## Table of defect formation energy and density of states near the Fermi level for point defects in crystals that contain oxygen

Here we collect 17 point defects in crystals that contain oxygen and list their defect formation energy and density of states near the Fermi level. All values were calculated with PBEsol, using Quantum ESPRESSO.

```
crystal    crystal structure                                                                            defect  defect formation energy (eV)  DOS within 0.4 eV of the Fermi level (states/eV per atom)
TiWO4                P-42_1m                                                Ti-on-W antisite, cell of 24 atoms                         -3.71                                                       0.43
TiNbO4                  Pmma                                               Ti-on-Nb antisite, cell of 24 atoms                         -2.18                                                       0.57
ZnCuO2                  Pmma                                               Cu-on-Zn antisite, cell of 32 atoms                          0.98                                                       0.33
Li2FeNiO4              I-4m2                                               Ni-on-Fe antisite, cell of 32 atoms                          1.07                                                       0.47
Ti3AlO6                   R3                                        Ti vacancy (site 1 of 3), cell of 39 atoms                          1.83                                                       0.50
IrMoO5                  Amm2             Ir vacancy, +1.2% biaxial strain in the (001) plane, cell of 27 atoms                          1.98                                                       0.27
NaTi2O4               spinel                                                  N interstitial, cell of 29 atoms                          2.44                                                       0.32
CaIrO3                  Cmcm                                         O vacancy (5-fold site), cell of 29 atoms                          3.27                                                       0.50
IrO2                    Cmmm  O vacancy (site 2 of 2), +1% biaxial strain in the (110) plane, cell of 23 atoms                          3.70                                                       0.49
LiNb2O4                 Pnnm                                                      Nb vacancy, cell of 27 atoms                          4.03                                                       0.34
PtMoO4                  Cmmm                                                      Mo vacancy, cell of 23 atoms                          4.18                                                       0.44
ReW2O9                  Cmmm                                         O vacancy (site 2 of 4), cell of 23 atoms                          4.41                                                       0.32
Sr2ZrRuO6               I4/m                                         O vacancy (6-fold site), cell of 29 atoms                          4.94                                                       0.35
Ba2TiMoO6             P4/mmm                               O vacancy (next to 1 Mo and 1 Ti), cell of 29 atoms                          5.47                                                       0.29
BaTi2As2O             P4/mmm                                                       O vacancy, cell of 23 atoms                          5.74                                                       0.66
TaVO4                   Cmmm                                O vacancy (next to 2 Ta and 1 V), cell of 23 atoms                          6.16                                                       0.57
TiAlO3                   R3c                                                       O vacancy, cell of 39 atoms                          6.17                                                       0.48
```

The highest density of states near the Fermi level in the table belongs to the O vacancy in BaTi2As2O, at 0.66 states/eV per atom, and the lowest to the Ir vacancy in IrMoO5, at 0.27 states/eV per atom. If you look for a link between defect formation energy and density of states near the Fermi level in these data, you will not find a clear one. The 3 crystals that contain molybdenum have a mean density of states near the Fermi level of 0.33 states/eV per atom. For the others the mean is 0.45 states/eV per atom.